Results for films with (100) faces: work function and density of states near the Fermi level

The calculations used PBEsol as implemented in SIESTA 5.4.2. They were carried out for 10 films with (100) faces. The table gives the resulting work function and density of states near the Fermi level. The geometries come from a prior relaxation with PBE.

```
crystal	crystal structure	film	work function (eV)	DOS within 0.2 eV of the Fermi level (states/eV per atom)
Pt2SiGe(100)	Pmn2_1	7.3 Å	4.70	0.427
ZrNiGe2(100)	Pmn2_1	7.9 Å	3.99	0.536
Y2AlSi2(100)	Immm	12.2 Å	3.31	0.596
Hf4CN(100)	Cmmm	15.2 Å	3.15	0.602
BaNi2As2(100)	I4/mmm	4.2 Å	4.31	0.642
HfTiSi2Ge2(100)	C2	4.4 Å	4.19	0.652
LuRu2Si2(100)	I4/mmm	6.2 Å	4.24	0.705
NiSi(100)	Pnma	5.1 Å	4.77	0.728
MnFeNi2(100)	I-4m2	5.3 Å	4.14	1.052
Hf4CdPd(100)	C2/m	17.8 Å	3.42	1.063
```

The densities of states near the Fermi level and the work functions of these crystals appear unrelated. The density of states near the Fermi level ranges from 0.427 states/eV per atom for Pt2SiGe(100) to 1.063 states/eV per atom for Hf4CdPd(100).